The table lists the mean nearest-neighbour distance and band gap of 9 crystals of space group P4mm. All values were calculated with r2SCAN+rVV10 in the unnamed plane-wave code. Such results say nothing about whether each crystal can actually be made. Some of the crystals have so far been described only on paper.

```
crystal    mean nearest-neighbour distance (Å)  band gap (eV)
Al3NiIrRu                                2.528           0.00
ZnPdRuPb                                 2.707           0.00
GeSnO2                                   2.107           0.70
MgSn3O4                                  2.120           1.16
ZnSn3O4                                  2.127           1.16
YCuCl2F2                                 2.305           1.33
ZnGeO2                                   1.994           1.71
MgSnO2                                   2.036           1.79
Sr2ZrTiO6                                2.113           2.36
```

Crystals with a larger band gap tend to have a smaller mean nearest-neighbour distance. One exception concerns YCuCl2F2 and GeSnO2. Of the two, YCuCl2F2 has the larger band gap, at 1.33 eV compared with 0.70 eV. Its mean nearest-neighbour distance of 2.305 Å is nevertheless larger than the 2.107 Å found for GeSnO2. Crystals that contain oxygen number 6 in this table. Their mean band gap is 1.48 eV, compared with 0.44 eV for the others.